Maximum atomic spin moment, gap between filled and empty levels, change in volume per atom and substitution energy across bismuth-doped crystals

So what we're looking at is maximum atomic spin moment, gap between filled and empty levels, change in volume per atom and substitution energy for 11 bismuth-doped crystals, all calculated with PBE in VASP 6.6.1.

```
crystal    crystal structure                                                                defect  max. spin moment of an atom (μB)  gap between filled and empty levels (eV)  change in volume (%)  substitution energy (eV)
MgTe                wurtzite  Bi-doped, −0.5% biaxial strain in the (0001) plane, cell of 36 atoms                             0.283                                     0.000                 0.778                      2.67
Zr2TiSiO8              I-4m2                                            Bi-doped, cell of 48 atoms                             0.265                                     0.445                 1.479                      8.16
Ti2CdNiO6                 R3                                            Bi-doped, cell of 40 atoms                             1.466                                     0.000                 1.935                      0.65
TiSnPb2O6               P4mm                                            Bi-doped, cell of 40 atoms                             0.241                                     0.000                 2.171                      2.25
ZrHfO4                  Pban                                            Bi-doped, cell of 24 atoms                             0.163                                     0.161                 3.264                      8.01
S                     P3_121                                            Bi-doped, cell of 27 atoms                             0.382                                     0.750                 3.338                      0.44
Mg2SiGeO6                 R3                                            Bi-doped, cell of 40 atoms                             0.173                                     0.162                 3.636                      4.04
MgF2                    Imma                                            Bi-doped, cell of 24 atoms                             0.435                                     0.939                 3.925                      5.87
SiO2                  P6_322                                            Bi-doped, cell of 36 atoms                             0.156                                     0.411                 3.958                      7.11
CoCl2                  I-42d                                            Bi-doped, cell of 30 atoms                             2.326                                     0.000                 4.347                      0.39
ZrHfGe2O8                I-4                                            Bi-doped, cell of 24 atoms                             0.175                                     0.000                 5.742                      3.47
```

- Now compare maximum atomic spin moment with substitution energy: crystals with a larger maximum atomic spin moment mostly have a lower substitution energy.
- Not every crystal fits, though. Bi-doped MgF2 has a maximum atomic spin moment of 0.435 μB against 0.241 μB for Bi-doped TiSnPb2O6, but its substitution energy, at 5.87 eV, is higher than the 2.25 eV of Bi-doped TiSnPb2O6.
- Among these crystals, Bi-doped CoCl2 has the largest maximum atomic spin moment, 2.326 μB, while Bi-doped SiO2 has the smallest, 0.156 μB.

Here every defect is neutral, and the pure elements serve as the source and sink for the exchanged atoms.